## Computed Poisson's ratio and elastic constant C12 for a set of crystals that contain silver

The Poisson's ratio and elastic constant C12 shown for these 8 crystals that contain silver are calculated values, obtained with PET-OMAD-S in UPET.

```
crystal	structure	Poisson's ratio	C12 (GPa)
Ag3Bi	Cu3Au type	0.371	68.6
CuAgSn	I4/mmm	0.445	61.1
Al3Ag	P4/mmm	0.329	73.8
AlCu2Ag2	I4mm	0.386	114.6
CdAg2SiSe4	I-42m	0.375	48.1
K2InAgBr6	Fm-3m	0.347	18.0
AlAgSe2	I-42d	0.392	55.0
ZrZnAg2	Heusler	0.413	111.3
```

Knowing the elastic constant C12 of a crystal here says little about its Poisson's ratio. The highest elastic constant C12 in the table belongs to AlCu2Ag2, at 114.6 GPa, and the lowest elastic constant C12 to K2InAgBr6, at 18.0 GPa.